# Calculated maximum atomic spin moment and maximum gap near the Fermi level of point defects in crystals that contain chlorine

The maximum atomic spin moment and maximum gap near the Fermi level given here for 11 point defects in crystals that contain chlorine come from PBEsol calculations in SIESTA.

| crystal | crystal structure | defect | max. spin moment of an atom (μB) | max. gap near the Fermi level (eV) |
|---|---|---|---|---|
| Na2CdCl4 | Pbam | Cl interstitial, cell of 29 atoms | 0.45 | 3.079 |
| K4Br3Cl | Im-3m | Br vacancy, cell of 31 atoms | 0.08 | 3.624 |
| K4NaCl5 | I4/m | K vacancy, cell of 29 atoms | 0.16 | 5.270 |
| Li5PS4Cl2 | Amm2 | 6.25% Bi | 0.62 | 0.997 |
| Rb2MnCl6 | Fm-3m | O-doped, cell of 36 atoms | 2.91 | 0.651 |
| NaCoCl3 | Cmcm | Ca-doped, cell of 30 atoms | 2.40 | 0.508 |
| K4BrCl3 | R-3m | Te-doped, cell of 32 atoms | 0.80 | 3.140 |
| PbClF | Pmmn | Cl vacancy, −2% biaxial strain in the (100) plane, cell of 23 atoms | 0.16 | 3.050 |
| Na4BrCl3 | Pm-3m | Te-doped, cell of 32 atoms | 0.72 | 3.193 |
| Li5BrCl4 | Immm | Cl interstitial, cell of 31 atoms | 0.39 | 4.236 |
| Na2MnCl4 | Pbam | Na vacancy, cell of 27 atoms | 4.32 | 1.526 |

Of these crystals, the K vacancy in K4NaCl5 has the largest maximum gap near the Fermi level, at 5.270 eV, and Ca-doped NaCoCl3 the smallest maximum gap near the Fermi level, at 0.508 eV. The maximum atomic spin moment mostly falls as the maximum gap near the Fermi level rises, being smaller in crystals whose maximum gap near the Fermi level is larger. The tendency fails for Te-doped Na4BrCl3 compared with the Cl vacancy in PbClF: maximum gap near the Fermi level 3.193 eV against 3.050 eV, yet maximum atomic spin moment 0.72 μB against 0.16 μB, so its maximum atomic spin moment is larger despite its larger maximum gap near the Fermi level. Mean maximum gap near the Fermi level: 4.011 eV for the 3 crystals that contain potassium, 2.155 eV for the rest.